### Calculated Drude plasma energy, product of resistivity and mean free path and density of states near the Fermi level for crystals with the rock-salt structure

Here you will find calculated values of the Drude plasma energy, product of resistivity and mean free path and density of states near the Fermi level for 6 crystals with the rock-salt structure. The calculations were done with LDA (VWN) in FLEUR. The calculations use structures that had first been relaxed with PBEsol. The mean atomic mass depends only on the formula and is listed for reference, not as a calculated result.

| crystal | Drude plasma energy (eV) | resistivity × mean free path (×10⁻¹⁶ Ω m²) | mean atomic mass (u) | DOS within 0.2 eV of the Fermi level (states/eV per atom) |
|---|---|---|---|---|
| HfN | 9.30 | 6.5 | 96.2 | 0.305 |
| ScS | 6.75 | 8.5 | 38.5 | 0.511 |
| YSe | 6.50 | 10.5 | 83.9 | 0.494 |
| LaSe | 5.45 | 11.7 | 108.9 | 0.617 |
| ScSb | 3.03 | 37.0 | 83.4 | 0.185 |
| YAs | 2.53 | 55.6 | 81.9 | 0.117 |

Of all crystals in the table, YAs has the largest product of resistivity and mean free path (55.6 ×10⁻¹⁶ Ω m²) and HfN the smallest (6.5 ×10⁻¹⁶ Ω m²). The crystal that comes first by Drude plasma energy comes last by product of resistivity and mean free path, and the same reversal holds for every other crystal.